The table holds calculated density and mean nearest-neighbour distance for 9 crystals of four elements. The method was SevenNet-0, and the program was SevenNet 0.13.0. Note the mean atomic mass column. It is taken from the formula, not from the calculations.

| crystal | structure | density (g/cm³) | mean atomic mass (u) | mean nearest-neighbour distance (Å) |
|---|---|---|---|---|
| ZrHfRe2Si2 | P-62m | 12.0 | 116.4 | 2.5873 |
| YGaFe3Bi | P-6m2 | 8.3 | 89.2 | 2.6288 |
| BaNb2SnO6 | P4/mmm | 6.4 | 53.8 | 2.2287 |
| Ti2TaVO8 | P1 | 5.6 | 38.0 | 1.9291 |
| Cu4SiSnO8 | P2/m | 5.6 | 37.8 | 1.8682 |
| HfTi3Be4Si4 | P2/m | 5.0 | 39.2 | 2.3106 |
| Zn2CdSe2S | P3m1 | 4.9 | 72.2 | 2.4528 |
| ZrSiGe2O6 | Pmm2 | 4.8 | 36.1 | 1.8631 |
| HfTi2VS8 | Pmmm | 4.0 | 48.5 | 2.4060 |

There is a trend. A higher mean atomic mass tends to go with a larger mean nearest-neighbour distance. Not every pair follows the trend. Take ZrHfRe2Si2 and YGaFe3Bi, with a mean atomic mass of 116.4 u and 89.2 u. The mean nearest-neighbour distance values are 2.5873 Å and 2.6288 Å. So the mean nearest-neighbour distance of ZrHfRe2Si2 is smaller, against the trend. YGaFe3Bi has the largest mean nearest-neighbour distance in the table, 2.6288 Å. The smallest mean nearest-neighbour distance belongs to ZrSiGe2O6, with 1.8631 Å. A calculation like this does not show that a crystal can be made. Some of these crystals exist only on paper.